Distance to the site's neighbours and change in volume per atom calculated for point defects in crystals that contain lead

Calculated values of the distance to the site's neighbours and change in volume per atom for 16 point defects in crystals that contain lead are summarized below. The calculations used PBE as implemented in GPAW.

| crystal | crystal structure | defect | mean distance to neighbours (Å) | change in volume (%) |
|---|---|---|---|---|
| TaPbS2 | P6_3/mmc | 25% O | 2.2194 | -8.44 |
| CsPbI3 | I4/mcm | 16.7% S | 2.6364 | -8.41 |
| Li4PbSe2I2 | P4/mmm | 12.5% S | 2.5976 | -4.19 |
| SnPbTeS | R3m | As-doped, cell of 28 atoms | 2.9949 | -3.88 |
| Pb2TeS | R-3m | C-doped, −1.5% biaxial strain in the (0001) plane, cell of 28 atoms | 2.6910 | -2.48 |
| PbSe | rock salt | 6.25% Ag | 2.9969 | -2.12 |
| TaPbSe2 | P-6m2 | 25% As | 3.3565 | -1.25 |
| CdPb2SeS2 | P3m1 | Ga-doped, cell of 24 atoms | 2.7977 | -0.73 |
| Si3Ge4Pb | Amm2 | In-doped, cell of 32 atoms | 2.5866 | -0.72 |
| PbTe | rock salt | Ge-doped, cell of 32 atoms | 3.1667 | -0.59 |
| PbClF | P4/nmm | 25% In, −1.5% biaxial strain in the (001) plane | 2.3946 | -0.59 |
| GePb3C2 | P3m1 | 12.5% B | 2.3712 | -0.40 |
| Au2Pb | cubic Laves | Ag-doped, cell of 24 atoms | 2.8551 | -0.08 |
| Ag2PbO2 | C2/c | 25% N | 2.1969 | 0.23 |
| BaZr2PbO6 | Pmm2 | 16.7% F | 2.2560 | 1.68 |
| NbPbS2 | P6_3/mmc | 25% Se | 2.5995 | 2.90 |

The change in volume per atom does not follow the distance to the site's neighbours in any evident way here. With almost equal distances to the site's neighbours (2.6364 Å for CsPbI3 with 16.7% S, 2.5995 Å for NbPbS2 with 25% Se), the two crystals still differ distinctly in change in volume per atom: -8.41 % against 2.90 %.